**Band gap, density of states near the Fermi level, density and maximum atomic spin moment for crystals that contain oxygen**

The table lists band gap, density of states near the Fermi level, density and maximum atomic spin moment for 6 crystals that contain oxygen, calculated with PBEsol in GPAW.

| crystal | structure | band gap (eV) | DOS within 0.2 eV of the Fermi level (states/eV per atom) | density (g/cm³) | max. spin moment of an atom (μB) |
|---|---|---|---|---|---|
| VO | rock salt | 0.0 | 1.2 | 6.243 | 1.739 |
| AlRuBi2O6 | R-3m | 0.0 | 0.3 | 9.004 | 0.762 |
| Ba2CaOsO6 | Fm-3m | 0.0 | 0.5 | 6.938 | 1.019 |
| Ba2VSbO6 | P4/mmm | 0.0 | 0.3 | 6.777 | 1.332 |
| Ca2TaFeO6 | P4/mmm | 0.0 | 0.3 | 5.836 | 2.410 |
| SrRuO3 | I4/mcm | 0.0 | 0.5 | 6.619 | 1.101 |

Crystals with a higher density mostly have a smaller maximum atomic spin moment. Compare Ba2VSbO6 with SrRuO3. With 6.777 g/cm³, Ba2VSbO6 has the higher density (against 6.619 g/cm³), yet its maximum atomic spin moment of 1.332 μB is larger than the 1.101 μB of SrRuO3. PBEsol usually gives band gaps smaller than those measured.